### Data for crystals of 5 elements: calculated formation energy and band gap

We calculated the formation energy and band gap of 8 crystals of 5 elements with PBEsol. The calculations were run in Quantum ESPRESSO 7.5, and the results are collected in the table below.

| crystal | structure | formation energy (eV/atom) | band gap (eV) |
|---|---|---|---|
| Mn6ZnAgCN | P4/mmm | -0.10 | 0.0 |
| AlIn3SbAsP2 | Cm | -0.18 | 0.0 |
| CoNiIrRuSi8 | Pmm2 | -0.48 | 0.0 |
| Ni2PdPtSi2Ge2 | Pm | -0.49 | 0.0 |
| Co4Ni2PtIrSi8 | Cm | -0.64 | 0.0 |
| Mg2ZnCdSe2S2 | Cmm2 | -0.97 | 1.8 |
| MgHf2ZnAl8N12 | Cm | -1.37 | 3.4 |
| KLiTaNbO6 | F-43m | -2.61 | 1.9 |

Broadly, the formation energy moves against the band gap: a larger band gap mostly goes with a lower formation energy. MgHf2ZnAl8N12 and KLiTaNbO6 show an exception. The band gap is larger for MgHf2ZnAl8N12 (3.4 eV, against 1.9 eV for KLiTaNbO6), yet the formation energy of MgHf2ZnAl8N12 is higher: -1.37 eV/atom against -2.61 eV/atom. The highest formation energy in the table belongs to Mn6ZnAgCN (-0.10 eV/atom). The lowest formation energy belongs to KLiTaNbO6 (-2.61 eV/atom). Measured band gaps are usually larger than those calculated with PBEsol.